For 7 crystals that contain lead, the mean nearest-neighbour distance, Poisson's ratio, longitudinal speed of sound and shear modulus were calculated with r2SCAN in VASP, and the results are collected in the following table.

| crystal | structure | mean nearest-neighbour distance (Å) | Poisson's ratio | longitudinal speed of sound (km/s) | shear modulus (GPa) |
|---|---|---|---|---|---|
| SnPb2Se3 | P-3m1 | 3.05 | 0.255 | 3.5 | 30.4 |
| Sn3PbSe4 | Pm-3m | 3.03 | 0.264 | 3.8 | 30.3 |
| GePbSe2 | P4/mmm | 2.96 | 0.246 | 3.9 | 35.8 |
| Ti2Pb2O5 | P4/mmm | 2.14 | 0.284 | 4.9 | 57.9 |
| HfPbO3 | cubic perovskite | 2.23 | 0.277 | 5.5 | 97.2 |
| Ba2TiPbO6 | Fm-3m | 2.18 | 0.251 | 6.1 | 89.1 |
| NbAlPb2O6 | Fm-3m | 2.10 | 0.277 | 6.1 | 99.2 |

The mean nearest-neighbour distance ranges from 2.10 Å for NbAlPb2O6 to 3.05 Å for SnPb2Se3. As a rule, though not without exceptions, the crystals with the larger mean nearest-neighbour distances are those with the lower longitudinal speeds of sound. The tendency does not hold for HfPbO3 and Ti2Pb2O5. Here HfPbO3 has the larger mean nearest-neighbour distance (2.23 Å, against 2.14 Å for Ti2Pb2O5), but its longitudinal speed of sound, 5.5 km/s, is higher than the 4.9 km/s found for Ti2Pb2O5.